This table contains the band gap, mean nearest-neighbour distance and formation energy of 16 crystals of space group R3 that contain oxygen. All values were obtained from calculations with LDA in VASP.

```
crystal,band gap (eV),mean nearest-neighbour distance (Å),formation energy (eV/atom)
Al3InO6,3.8,1.8847,-3.051
YSc2InO6,3.7,2.0663,-3.421
ScAlBi2O6,2.9,2.0041,-2.615
KLiNb2O6,2.7,1.9920,-2.769
LiTi2BiO6,2.5,1.9336,-2.816
LiTa2AgO6,2.1,1.9842,-2.662
LiTaNbAgO6,1.9,1.9676,-2.607
GaIn2BiO6,1.7,2.0562,-1.871
GaIn3O6,1.5,2.0298,-1.989
MgZn4CdO6,0.9,1.9631,-1.838
Ag2BiAsO6,0.0,1.9705,-0.987
Ag2BiSbO6,0.0,2.0744,-1.063
Ru2SnPbO6,0.0,2.0591,-1.341
ZnCuGe2O6,0.0,1.8888,-1.710
Zn4CdCuO6,0.0,1.9614,-1.408
ScFe2BiO6,0.0,1.9663,-2.067
```

As a general tendency, rather than a rule, the crystals with a higher formation energy are those with a smaller band gap. Compared with ScFe2BiO6, MgZn4CdO6 has the higher formation energy (-1.838 eV/atom against -2.067 eV/atom) and nevertheless the larger band gap (0.9 eV against 0.0 eV), contrary to the tendency. Another case of this kind concerns ScAlBi2O6 and LiTi2BiO6. Of the two, ScAlBi2O6 has the higher formation energy, -2.615 eV/atom as opposed to -2.816 eV/atom, whereas its band gap is larger: 2.9 eV against 2.5 eV for LiTi2BiO6. A mean band gap of 2.7 eV is found for the 4 crystals that contain indium, compared with 1.1 eV for the rest of the table.